## Worked example: change in volume per atom and substitution energy of point defects in crystals that contain cobalt

Here are 15 point defects in crystals that contain cobalt together with their change in volume per atom and substitution energy. These values are calculated, not measured: the method is PET-MAD-S 1.6, and the program is UPET 0.3.1.

```
crystal     crystal structure                      defect  change in volume (%)  substitution energy (eV)
ScCo3B2                P6/mmm  Hf-doped, cell of 36 atoms                 0.107                    −0.170
Co3NiSi3Ge                 R3  Cu-doped, cell of 32 atoms                −0.316                    −0.112
AlCo                CsCl type  Si-doped, cell of 32 atoms                −0.587                     0.015
CaAl9CoAu               P-6m2  Ga-doped, cell of 24 atoms                −0.128                     0.146
Hf4Co7Ge6               Im-3m  Ti-doped, cell of 34 atoms                −0.890                     0.347
TiCo6W                 P4/mmm  Hf-doped, cell of 32 atoms                 1.304                     0.354
CoGe                    P2_13  As-doped, cell of 32 atoms                 0.341                     0.397
AlCo2Si2                P-3m1  Ga-doped, cell of 45 atoms                 0.571                     0.533
TiCoNiSi6                P3m1  Cu-doped, cell of 36 atoms                 0.357                     0.758
TaCo6Mo                P4/mmm   W-doped, cell of 32 atoms                −0.487                     0.797
Co2CuS4                spinel  Ag-doped, cell of 28 atoms                 2.305                     0.840
Al6CoNiCu2               P3m1  Li-doped, cell of 30 atoms                 0.798                     0.874
ZrCo2Si2               I4/mmm  Ga-doped, cell of 25 atoms                 0.892                     1.104
CoSi                    P2_13  Sn-doped, cell of 32 atoms                 3.131                     2.618
Nb4CoP                 P4/mcc  Te-doped, cell of 24 atoms                 3.278                     2.975
```

Reading down the change in volume per atom column, Te-doped Nb4CoP has the largest value at 3.278 %, and Ti-doped Hf4Co7Ge6 has the smallest at −0.890 %. Now compare substitution energy with change in volume per atom. On the whole, the crystals with a higher substitution energy are also the ones whose change in volume per atom is larger. An exception appears with Ti-doped Hf4Co7Ge6 and Hf-doped ScCo3B2. Although Ti-doped Hf4Co7Ge6 has the higher substitution energy (0.347 eV against −0.170 eV), its change in volume per atom of −0.890 % is smaller than the 0.107 % of Hf-doped ScCo3B2. W-doped TaCo6Mo and Hf-doped TiCo6W also go against the tendency. The substitution energy of W-doped TaCo6Mo is higher (0.797 eV versus 0.354 eV), and still the change in volume per atom of W-doped TaCo6Mo, at −0.487 %, is smaller than that of Hf-doped TiCo6W, at 1.304 %. The defects are neutral, and their energies are for atoms exchanged with the pure elements.